**Calculated formation energy and maximum zone-centre phonon frequency without LO shift for crystals that contain copper**

This table covers 7 crystals that contain copper. It shows formation energy and maximum zone-centre phonon frequency without LO shift. These were computed with PBE, using VASP.

| crystal | structure | formation energy (eV/atom) | max. phonon at Γ, no LO shift (cm⁻¹) |
|---|---|---|---|
| CuO | rock salt | -0.4326 | 346 |
| LaCuO2 | R-3m | -2.3504 | 621 |
| HfCuSb | half-Heusler | 0.2758 | 167 |
| ScAlCu2O4 | P-3m1 | -2.1620 | 732 |
| Cu2AsCl | P3m1 | -0.1045 | 275 |
| GaCuSi | P4/nmm | 0.0827 | 297 |
| Al4CuIr | I422 | -0.4278 | 336 |

The highest formation energy in the table belongs to HfCuSb. The lowest belongs to LaCuO2. Sort the crystals by formation energy. The maximum zone-centre phonon frequency without LO shift then mostly falls along the list. So a higher formation energy tends to go with a lower maximum zone-centre phonon frequency without LO shift.

Compare ScAlCu2O4 with LaCuO2. ScAlCu2O4 has the higher formation energy: -2.1620 eV/atom against -2.3504 eV/atom. Its maximum zone-centre phonon frequency without LO shift is higher, though: 732 cm⁻¹ against 621 cm⁻¹. Split the table in two. The 3 crystals that contain oxygen have a mean formation energy of -1.6483 eV/atom. The rest have a mean of -0.0435 eV/atom.